**The volume per atom and band gap of crystals that contain oxygen**

For 13 crystals that contain oxygen, we calculated the volume per atom and band gap with r2SCAN in GPAW, and the results are listed in the table. The mean atomic mass follows from the formula of each crystal and was not calculated.

```
crystal          structure  volume per atom (Å³)  mean atomic mass (u)  band gap (eV)
Ca6SiSnO2           P4/mmm                  21.7                 41.93            0.2
Ti3NbO8               Pmm2                  17.4                 30.37            0.0
La2LuTaO7             Cmmm                  14.6                 67.79            3.5
BaSr3Ca2Mo2O12       P-4m2                  14.2                 43.21            2.4
LiSnO3                P4mm                  13.2                 34.73            0.0
BaSrLa2Cu2B2O10         P4                  12.8                 45.08            0.0
ZrHfO4               P-4m2                  11.2                 55.62            4.9
HfO2                Pca2_1                  11.1                 70.16            4.9
Ru3WO8                Pmmm                  10.6                 51.25            0.0
ZnCdGe2O6               R3                  10.6                 41.90            2.7
PtO2              fluorite                  10.5                 75.69            0.0
NaO                 P4/mmm                  10.4                 19.49            0.0
CO2                 P3_221                   7.1                 14.67            7.0
```

The volume per atom runs from 7.1 Å³ for CO2 up to 21.7 Å³ for Ca6SiSnO2. Knowing the volume per atom of a crystal here tells you little about its band gap.